The following table gives calculated values for the electron affinity, ionisation energy and minimum direct gap of 12 films that contain selenium. The calculations were carried out in CP2K 2026.2 with PBE. Before these calculations were made, the structures were relaxed with LDA.

| crystal | crystal structure | film | electron affinity (eV) | ionisation energy (eV) | minimum direct gap (eV) |
|---|---|---|---|---|---|
| K2Se(111) | antifluorite | 4.3 Å | 1.3 | 3.269 | 2.14 |
| Bi2SeO2(101) | I4/mmm | 7.3 Å | 2.8 | 4.638 | 1.82 |
| Pb2TeSe(11-20) | R-3m | 4.4 Å | 3.4 | 4.604 | 1.32 |
| Zn5Se2S3(11-20) | R3m | 5.7 Å | 3.4 | 5.885 | 2.52 |
| GaCuSe2(110) | I-42d | 3.9 Å | 3.6 | 5.501 | 1.93 |
| ZnSe(110) | zinc blende | 5.9 Å | 3.6 | 5.550 | 2.08 |
| ZnCdTeSe(11-20) | R3m | 6.3 Å | 3.7 | 5.327 | 1.69 |
| Cd3Te2Se(11-20) | P3m1 | 8.9 Å | 3.7 | 5.278 | 1.58 |
| Sb4Te3Se3(010) | Cm | 6.2 Å | 4.0 | 4.342 | 0.35 |
| TlSe(101) | I4/mcm | 10.3 Å | 4.4 | 4.927 | 0.75 |
| Sc2SeS2(100) | I-4m2 | 3.8 Å | 4.5 | 5.950 | 1.47 |
| LiSbSe2(010) | Cm | 5.6 Å | 4.6 | 4.795 | 0.23 |

The table suggests an inverse connection between electron affinity and minimum direct gap. Crystals with a larger electron affinity usually show a smaller minimum direct gap. The trend does not hold for ZnCdTeSe(11-20) and Pb2TeSe(11-20). Although the electron affinity of ZnCdTeSe(11-20) is larger (3.7 eV compared with 3.4 eV), its minimum direct gap of 1.69 eV is larger than the 1.32 eV of Pb2TeSe(11-20). Among these crystals, the minimum direct gap is largest for Zn5Se2S3(11-20) and smallest for LiSbSe2(010), with values of 2.52 eV and 0.23 eV respectively.